Molybdenum-doped crystals and their distance to the site's neighbours and change in volume per atom

Set out below are the distance to the site's neighbours and change in volume per atom of 15 molybdenum-doped crystals. Every value was calculated with VASP, using PBEsol.

| crystal | crystal structure | defect | mean distance to neighbours (Å) | change in volume (%) |
|---|---|---|---|---|
| MgZnW2O8 | P2 | Mo-doped, cell of 24 atoms | 1.9429 | -0.3 |
| Zr2V3Fe | R-3m | Mo-doped, cell of 24 atoms | 2.9556 | -1.6 |
| ZrCo2Si2 | I4/mmm | Mo-doped, cell of 25 atoms | 2.9232 | -1.6 |
| LaAlO3 | R-3c | Mo-doped, cell of 40 atoms | 2.0392 | 2.7 |
| Hf2NbCN2 | P3m1 | Mo-doped, cell of 24 atoms | 2.2618 | -0.9 |
| InN | wurtzite | Mo-doped, cell of 36 atoms | 1.9417 | 0.1 |
| TaNb2CN2 | P-6m2 | Mo-doped, cell of 24 atoms | 2.2131 | -0.8 |
| FeNi3 | I4/mmm | Mo-doped, cell of 32 atoms | 2.4921 | 1.0 |
| ZrTi2 | P-6m2 | Mo-doped, cell of 36 atoms | 2.8778 | -1.0 |
| CaZrTa2O8 | C2 | Mo-doped, cell of 24 atoms | 1.8765 | -0.3 |
| TaSi2 | P6_422 | Mo-doped, cell of 27 atoms | 2.6634 | -0.8 |
| LiNbO3 | R-3 | Mo-doped, cell of 40 atoms | 1.9822 | -0.4 |
| ZrHfN2 | P-3m1 | Mo-doped, cell of 32 atoms | 2.2232 | -1.0 |
| HfZn2 | cubic Laves | Mo-doped, cell of 24 atoms | 2.9689 | -1.9 |
| In2O3 | Ia-3 | Mo-doped, cell of 40 atoms | 2.0576 | -0.1 |

The change in volume per atom and the distance to the site's neighbours broadly move in opposite directions: where the one is larger, the other is usually smaller. Compare Mo-doped FeNi3 with Mo-doped LiNbO3: the change in volume per atom is larger for Mo-doped FeNi3 (1.0 %, against -0.4 %), whereas the distance to the site's neighbours is larger (2.4921 Å, against 1.9822 Å). Another case of this kind concerns Mo-doped LaAlO3 and Mo-doped CaZrTa2O8. Although the change in volume per atom of Mo-doped LaAlO3 is larger (2.7 %, as opposed to -0.3 % for Mo-doped CaZrTa2O8), its distance to the site's neighbours is larger, namely 2.0392 Å against 1.8765 Å. A mean distance to the site's neighbours of 1.9797 Å is found for the 5 crystals that contain oxygen, and one of 2.5521 Å for the remaining crystals.